## Calculated change in volume per atom and distance to the site's neighbours of point defects in crystals that contain platinum

This table covers 15 point defects in crystals that contain platinum. The change in volume per atom and distance to the site's neighbours shown for each were calculated with r2SCAN, with VASP 6.6.1 as the code.

| crystal | crystal structure | defect | change in volume (%) | mean distance to neighbours (Å) |
|---|---|---|---|---|
| TiPt3 | P6_3/mmc | Hf-doped, cell of 32 atoms | 0.810 | 2.8031 |
| PtSn | NiAs type | 25% Ag | 3.244 | 2.8644 |
| MnPt3 | Cu3Au type | Sb-doped, cell of 32 atoms | 1.328 | 2.8085 |
| Al3NiPt | P3m1 | Mn-doped, cell of 30 atoms | 1.569 | 2.6529 |
| Cu2AgPt | Pmm2 | 6.25% Mn | 0.685 | 2.7083 |
| Pt4SiGe3 | Pm | 6.25% Ag | 0.854 | 2.7602 |
| ThPt2 | cubic Laves | Sr-doped, cell of 24 atoms | −0.087 | 3.2768 |
| Cu4Ag3Pt | Pmm2 | 6.25% Pd | 0.887 | 2.7159 |
| Au3Pt4 | R-3m | 6.25% Pd | −0.118 | 2.8254 |
| CoPtO2 | R-3m | 25% Ag | 1.628 | 2.0978 |
| PdPt2IrSi4 | Pm | 12.5% Ge | 1.160 | 2.6252 |
| Pt3Ru5 | P-6m2 | 16.7% Au | 0.918 | 2.8255 |
| PtS | P4_2/m | 6.25% Bi | 2.760 | 2.6608 |
| Al2Pt | antifluorite | 25% Zn | 0.197 | 2.5849 |
| Pt | fcc | Si-doped, cell of 27 atoms | −0.715 | 2.7341 |

Looking at the change in volume per atom, PtSn with 25% Ag comes out on top with 3.244 %, and Si-doped Pt comes last with −0.715 %. Comparing the distance to the site's neighbours with the change in volume per atom across the table shows no clear pattern. The distance to the site's neighbours barely differs between PtSn with 25% Ag (2.8644 Å) and Pt3Ru5 with 16.7% Au (2.8255 Å), yet the change in volume per atom is 3.244 % for the first and 0.918 % for the second.